The following table gathers 17 films that contain rubidium, together with their surface energy and ionisation energy as calculated at the PBE level in Quantum ESPRESSO.

```json
[
  {"crystal": "RbLaO2(11-20)", "crystal structure": "R-3m", "film": "3.8 Å", "surface energy (J/m²)": 0.5, "ionisation energy (eV)": 3.4},
  {"crystal": "RbNaTiF6(110)", "crystal structure": "F-43m", "film": "12.0 Å", "surface energy (J/m²)": 0.3, "ionisation energy (eV)": 8.3},
  {"crystal": "Rb2LiFeF6(11-20)", "crystal structure": "P-3m1", "film": "9.1 Å", "surface energy (J/m²)": 0.2, "ionisation energy (eV)": 5.8},
  {"crystal": "Cs4RbF5(010)", "crystal structure": "C2/m", "film": "4.3 Å", "surface energy (J/m²)": 0.2, "ionisation energy (eV)": 5.3},
  {"crystal": "Rb2S3(100)", "crystal structure": "Cmc2_1", "film": "7.6 Å", "surface energy (J/m²)": 0.2, "ionisation energy (eV)": 4.4},
  {"crystal": "Rb2O(10-11)", "crystal structure": "R-3m", "film": "7.3 Å", "surface energy (J/m²)": 0.2, "ionisation energy (eV)": 1.8},
  {"crystal": "Rb2SnF6(10-10)", "crystal structure": "P-3m1", "film": "10.7 Å", "surface energy (J/m²)": 0.2, "ionisation energy (eV)": 7.4},
  {"crystal": "Rb2BrCl(110)", "crystal structure": "P4/mmm", "film": "8.7 Å", "surface energy (J/m²)": 0.2, "ionisation energy (eV)": 5.3},
  {"crystal": "Rb2S(111)", "crystal structure": "antifluorite", "film": "4.5 Å", "surface energy (J/m²)": 0.1, "ionisation energy (eV)": 2.9},
  {"crystal": "RbF(001)", "crystal structure": "rock salt", "film": "11.5 Å", "surface energy (J/m²)": 0.1, "ionisation energy (eV)": 5.7},
  {"crystal": "CsRbGeF6(110)", "crystal structure": "F-43m", "film": "12.7 Å", "surface energy (J/m²)": 0.1, "ionisation energy (eV)": 8.1},
  {"crystal": "RbCuTe(100)", "crystal structure": "P4/nmm", "film": "11.8 Å", "surface energy (J/m²)": 0.1, "ionisation energy (eV)": 2.8},
  {"crystal": "RbClO3(11-20)", "crystal structure": "R3m", "film": "9.1 Å", "surface energy (J/m²)": 0.1, "ionisation energy (eV)": 6.3},
  {"crystal": "RbH(001)", "crystal structure": "rock salt", "film": "6.0 Å", "surface energy (J/m²)": 0.1, "ionisation energy (eV)": 3.5},
  {"crystal": "Rb5H4Cl(001)", "crystal structure": "I4/mmm", "film": "9.3 Å", "surface energy (J/m²)": 0.1, "ionisation energy (eV)": 3.5},
  {"crystal": "CsRbClF(110)", "crystal structure": "P4mm", "film": "9.5 Å", "surface energy (J/m²)": 0.1, "ionisation energy (eV)": 5.6},
  {"crystal": "RbNaHI(110)", "crystal structure": "P4mm", "film": "9.2 Å", "surface energy (J/m²)": 0.1, "ionisation energy (eV)": 4.6}
]
```

The ionisation energy is highest for RbNaTiF6(110), at 8.3 eV, and lowest for Rb2O(10-11), at 1.8 eV. If you compare the surface energy with the ionisation energy, you will not find a consistent pattern in this table. If we split the table into the 7 crystals that contain fluorine and the remaining ones, the mean ionisation energy is 6.6 eV for the first group and 3.9 eV for the second.